## Data on lattice parameter c, minimum optical phonon frequency and maximum zone-centre phonon frequency without LO shift for crystals of the CdI2 type

The table below holds the lattice parameter c, minimum optical phonon frequency and maximum zone-centre phonon frequency without LO shift of 9 crystals of the CdI2 type, obtained from PET-OMAD-S calculations performed in UPET 0.3.1.

```json
[
  {"crystal": "SnTe2", "c (Å)": 5.689, "min. optical phonon at Γ (cm⁻¹)": 106.14, "max. phonon at Γ, no LO shift (cm⁻¹)": 172.26},
  {"crystal": "AuPd2", "c (Å)": 6.829, "min. optical phonon at Γ (cm⁻¹)": 72.77, "max. phonon at Γ, no LO shift (cm⁻¹)": 195.56},
  {"crystal": "BaGe2", "c (Å)": 5.283, "min. optical phonon at Γ (cm⁻¹)": 103.05, "max. phonon at Γ, no LO shift (cm⁻¹)": 213.60},
  {"crystal": "SrGe2", "c (Å)": 5.072, "min. optical phonon at Γ (cm⁻¹)": 120.74, "max. phonon at Γ, no LO shift (cm⁻¹)": 222.22},
  {"crystal": "ZrTe2", "c (Å)": 6.598, "min. optical phonon at Γ (cm⁻¹)": 102.22, "max. phonon at Γ, no LO shift (cm⁻¹)": 223.26},
  {"crystal": "CaGe2", "c (Å)": 4.868, "min. optical phonon at Γ (cm⁻¹)": 155.15, "max. phonon at Γ, no LO shift (cm⁻¹)": 230.62},
  {"crystal": "Cu2Au", "c (Å)": 6.269, "min. optical phonon at Γ (cm⁻¹)": 73.78, "max. phonon at Γ, no LO shift (cm⁻¹)": 235.73},
  {"crystal": "Al2Ga", "c (Å)": 6.904, "min. optical phonon at Γ (cm⁻¹)": 82.82, "max. phonon at Γ, no LO shift (cm⁻¹)": 277.14},
  {"crystal": "Sc2C", "c (Å)": 5.630, "min. optical phonon at Γ (cm⁻¹)": 201.97, "max. phonon at Γ, no LO shift (cm⁻¹)": 480.95}
]
```

Among these crystals, the maximum zone-centre phonon frequency without LO shift of Sc2C is highest, at 480.95 cm⁻¹. That of SnTe2 is lowest, at 172.26 cm⁻¹. Knowing the maximum zone-centre phonon frequency without LO shift of a crystal in this table says little about its minimum optical phonon frequency. Going down the group for the varied element, the maximum zone-centre phonon frequency without LO shift decreases at every step (CaGe2 230.62 cm⁻¹, SrGe2 222.22 cm⁻¹, BaGe2 213.60 cm⁻¹).